**Computed minimum direct gap and effective electron mass for a set of crystals that contain oxygen**

We calculated the minimum direct gap and effective electron mass of 8 crystals that contain oxygen with RPBE in the unnamed plane-wave code. The results are collected in the table below.

| crystal | minimum direct gap (eV) | electron mass (mₑ) |
|---|---|---|
| KSc2TaO6 (P4mm) | 1.75 | 3.2 |
| Li8Te3O (Pm-3m) | 1.77 | 0.4 |
| KLa2TaO6 (P4mm) | 2.41 | 0.5 |
| BaCaHfTiO6 (F-43m) | 2.48 | 0.7 |
| BaHfTiSnO6 (F-43m) | 2.50 | 0.8 |
| Li8Se3O (Pm-3m) | 2.53 | 0.4 |
| Li8S3O (Pm-3m) | 3.13 | 0.5 |
| CaSO4 (F-43m) | 4.77 | 0.7 |

In this table, the effective electron mass and the minimum direct gap show no clear relation.